Calculated defect formation energy and maximum gap near the Fermi level (method PBE, code Quantum ESPRESSO) are tabulated for 15 point defects in crystals that contain tantalum.

```
crystal        crystal structure                                                                         defect  defect formation energy (eV)  max. gap near the Fermi level (eV)
NaLiTa2O6                     R3                                            Li-on-Na antisite, cell of 40 atoms                          -0.3                                 3.4
NaLiTa2O4                  P-3m1  Na-on-Li antisite, −0.8% biaxial strain in the (0001) plane, cell of 32 atoms                           1.1                                 1.7
K2TaNbO6                   Fm-3m                                                    K vacancy, cell of 29 atoms                           4.2                                 1.8
TaNbAl2Pb4O12             I4/mmm                            O vacancy (next to 1 Al and 1 Nb), cell of 39 atoms                           5.0                                 1.4
Lu2TaNbSi4O16              P-4m2                                      O vacancy (site 1 of 4), cell of 23 atoms                           5.1                                 1.1
ScTaSi2O8                  I-4m2                                      O vacancy (site 1 of 2), cell of 35 atoms                           5.5                                 2.0
YTaO4                       P2/c                                             Ta-on-Y antisite, cell of 24 atoms                           5.8                                 3.7
Ta2O5                       Pbam                                      O vacancy (site 1 of 3), cell of 27 atoms                           5.9                                 2.6
Ba2ScTaO6                   Amm2                                     O vacancy (next to 1 Ta), cell of 29 atoms                           6.0                                 1.4
KLiTa2O6                    Pmm2                                     O vacancy (next to 2 Ta), cell of 29 atoms                           6.3                                 2.0
ScTaO4                      Cmmm                            O vacancy (next to 2 Sc and 1 Ta), cell of 23 atoms                           6.5                                 2.6
Ba2Ta2O7                    Imma                                     Ba vacancy (4-fold site), cell of 43 atoms                           7.9                                 3.0
TaAgO3                      R-3c                                            Ag-on-Ta antisite, cell of 30 atoms                          11.5                                 1.6
LuTaO4                      C2/c                                                   Ta vacancy, cell of 23 atoms                          16.8                                 3.3
TaSbO5                      C2/m                                                   Ta vacancy, cell of 27 atoms                          16.9                                 1.6
```

The maximum gap near the Fermi level ranges from 1.1 eV for the O vacancy in Lu2TaNbSi4O16 to 3.7 eV for the Ta-on-Y antisite in YTaO4. There is no clear relation between maximum gap near the Fermi level and defect formation energy in this table. The mean maximum gap near the Fermi level is 1.4 eV for the 3 crystals that contain niobium and 2.4 eV for all others.